With r2SCAN in GPAW 26.7.0, the elastic constant C44, formation energy and bulk modulus were calculated for 8 crystals that contain aluminium. The results are listed in the table. The mean atomic mass is not a result of the calculations. It follows from the formula.

| crystal | mean atomic mass (u) | C44 (GPa) | formation energy (eV/atom) | bulk modulus (GPa) |
|---|---|---|---|---|
| AlNi (R-3m) | 42.8 | 72.0 | −0.404 | 161.76 |
| ZrAlCu2 (Heusler) | 61.3 | 69.5 | −0.401 | 140.71 |
| MnAl2 (P4/mmm) | 36.3 | 65.9 | −0.174 | 92.03 |
| LuAl2 (cubic Laves) | 76.3 | 65.0 | −0.554 | 91.81 |
| AlInS3 (R3c) | 47.6 | 34.0 | −0.971 | 91.32 |
| YAl2 (cubic Laves) | 47.6 | 59.7 | −0.600 | 85.74 |
| LaAl2 (cubic Laves) | 64.3 | 44.4 | −0.548 | 70.84 |
| NaAlSe2 (I-42d) | 52.0 | 20.3 | −1.229 | 32.46 |

Of all entries, the elastic constant C44 of AlNi is highest (72.0 GPa). That of NaAlSe2 is lowest (20.3 GPa). In most cases, a higher bulk modulus goes with a higher elastic constant C44. Exceptions may occur. One exception is AlInS3 compared with YAl2: AlInS3 has the higher bulk modulus of the two (91.32 GPa against 85.74 GPa), yet its elastic constant C44 is lower (34.0 GPa against 59.7 GPa).